For 8 crystals of space group I4/mmm that contain selenium, the table gives the density, band gap and formation energy as HSE06 calculations in the unnamed plane-wave code yield them. The calculations play no part in the mean atomic mass, which the formula already gives.

| crystal | density (g/cm³) | band gap (eV) | formation energy (eV/atom) | mean atomic mass (u) |
|---|---|---|---|---|
| P2SeO2 | 4.697 | 0.0 | -0.05 | 35 |
| Sb2SeO2 | 7.055 | 0.5 | -0.76 | 71 |
| La2NiSe4 | 6.243 | 1.3 | -1.72 | 93 |
| Ba2HfSe2S2 | 5.556 | 1.4 | -2.11 | 96 |
| Bi2SeO2 | 9.552 | 1.1 | -0.90 | 106 |
| Ba2HfSe4 | 5.847 | 1.2 | -1.96 | 110 |
| HgSn2Te2Se | 7.185 | 0.0 | -0.21 | 129 |
| HgPb2Te2Se | 8.146 | 0.0 | -0.32 | 158 |

On the whole, the formation energy falls as the band gap rises: where the band gap is larger, the formation energy is mostly lower. One exception involves La2NiSe4 and Ba2HfSe4. Although La2NiSe4 has the larger band gap, with 1.3 eV against 1.2 eV, its formation energy of -1.72 eV/atom is higher than that of Ba2HfSe4, -1.96 eV/atom.